**Substitution energy and maximum atomic spin moment of point defects in crystals that contain palladium**

We ran PBEsol in Quantum ESPRESSO on 7 point defects in crystals that contain palladium. What came out is the substitution energy and maximum atomic spin moment you see in the table.

```
crystal   crystal structure                      defect  substitution energy (eV)  max. spin moment of an atom (μB)
Cs2PdBr4             P4/mmm  Te-doped, cell of 28 atoms                       2.3                              0.30
LiPd2Ge             Heusler  Co-doped, cell of 32 atoms                       1.0                              1.08
CuPd              CsCl type  Ni-doped, cell of 32 atoms                       0.5                              0.91
Pd2Pt                 P-3m1  Co-doped, cell of 27 atoms                       0.2                              2.24
Pd                      fcc  Co-doped, cell of 27 atoms                       0.1                              2.32
Pd2Pt3                 C2/m  Ni-doped, cell of 30 atoms                       0.1                              0.00
NiPd                   R-3m  Zn-doped, cell of 32 atoms                      -1.1                              0.85
```

Which crystal has the largest maximum atomic spin moment? That's Co-doped Pd, at 2.32 μB. The smallest belongs to Ni-doped Pd2Pt3, at 0.00 μB. Compare the substitution energy with the maximum atomic spin moment. There's no clear pattern in this table. These are neutral defects. Any atom added or removed comes from or goes to the pure element.